Table of density, volume per atom and density of states near the Fermi level for crystals of space group I4/mmm

The table lists density, volume per atom and density of states near the Fermi level for 10 crystals of space group I4/mmm, calculated with PBEsol in GPAW.

| crystal | density (g/cm³) | volume per atom (Å³) | DOS within 0.2 eV of the Fermi level (states/eV per atom) |
|---|---|---|---|
| Al3Cu | 4.0 | 14.85 | 0.339 |
| Al6CoNi2 | 4.2 | 14.90 | 0.539 |
| Mg3Sn2As2O2 | 5.2 | 17.57 | 0.056 |
| RbCo2As2 | 6.0 | 19.69 | 0.437 |
| CaCu2Ge2 | 6.1 | 17.06 | 0.305 |
| BaIn4 | 6.8 | 29.03 | 0.256 |
| ZrMo2CN2 | 8.4 | 10.69 | 0.558 |
| ZrTa2C3 | 11.8 | 11.47 | 0.299 |
| CdHg2 | 12.7 | 22.34 | 0.301 |
| TiW2N3 | 12.9 | 9.82 | 0.531 |

The density and the volume per atom show no clear relation in this table. The density follows from the mean atomic mass in u divided by the volume per atom in Å³, times 1.6605 for g/cm³. With almost equal densities of 12.7 g/cm³ and 12.9 g/cm³, CdHg2 and TiW2N3 still differ clearly in volume per atom: 22.34 Å³ against 9.82 Å³.